Calculated band gaps of crystals that contain indium

Calculations with SCAN in GPAW gave band gaps for 15 crystals that contain indium. The results are listed below. The crystal structures were relaxed beforehand with r2SCAN, a different method. No calculation is needed for the mean atomic mass. The formula gives it.

```
crystal	mean atomic mass (u)	band gap (eV)
YIn3 (Cu3Au type)	108.3	0.00
In5Sb3P2 (Imm2)	100.1	0.00
GaIn2Sb3 (I-4m2)	110.8	0.00
Y3InC (Pm-3m)	78.7	0.00
Nb3In (Pm-3n)	98.4	0.00
InAs (wurtzite)	94.9	0.00
GaInSbAs (R3m)	95.3	0.00
InN (rock salt)	64.4	0.29
GaIn3Te4 (I422)	115.6	0.30
In5AsP4 (Cm)	77.3	0.67
In6AsP5 (C222)	76.6	0.73
Y3Sc2InN6 (Cm)	46.3	0.91
AlInAs2 (P-4m2)	72.9	1.03
AlInS3 (Cc)	47.6	2.12
YAlIn2O6 (R3)	44.2	2.91
```

Split the table by whether the crystals contain aluminium. The 3 that do have a mean band gap of 2.02 eV. The others have a mean of 0.24 eV. A larger band gap mostly goes with a lower mean atomic mass. GaIn3Te4 does not follow this. Its band gap is larger than that of Y3InC, 0.30 eV against 0.00 eV. Yet its mean atomic mass is higher: 115.6 u against 78.7 u.